Calculations with PBE in CP2K gave the density of states near the Fermi level and formation energy of 11 crystals of space group P4/mmm that contain tungsten. The table shows the results. The mean atomic mass comes from the chemical formula, not from the calculations.

```
crystal,mean atomic mass (u),DOS within 0.2 eV of the Fermi level (states/eV per atom),formation energy (eV/atom)
WTeO2,85.86,0.15,-1.392
WSO6,38.99,0.53,-0.885
TiWN2,64.93,0.52,-0.869
HfWCN,97.09,0.41,-0.750
WMoSi4,65.36,0.09,-0.439
MnAl2W,73.19,0.57,-0.077
WMoS6,59.02,0.67,-0.069
WMoGe4,95.05,0.29,-0.015
PdPtW6,175.57,0.80,0.101
TaWGe2,127.51,0.77,0.521
W2SiN,102.44,0.77,0.847
```

In most cases, a higher density of states near the Fermi level comes with a higher formation energy. WSO6 and WMoSi4 go against this trend. WSO6 has the higher density of states near the Fermi level of the two, 0.53 states/eV per atom against 0.09 states/eV per atom. Yet its formation energy is lower: -0.885 eV/atom against -0.439 eV/atom. A mean density of states near the Fermi level of 0.35 states/eV per atom holds for the 3 crystals that contain molybdenum. The other crystals have a mean density of states near the Fermi level of 0.57 states/eV per atom.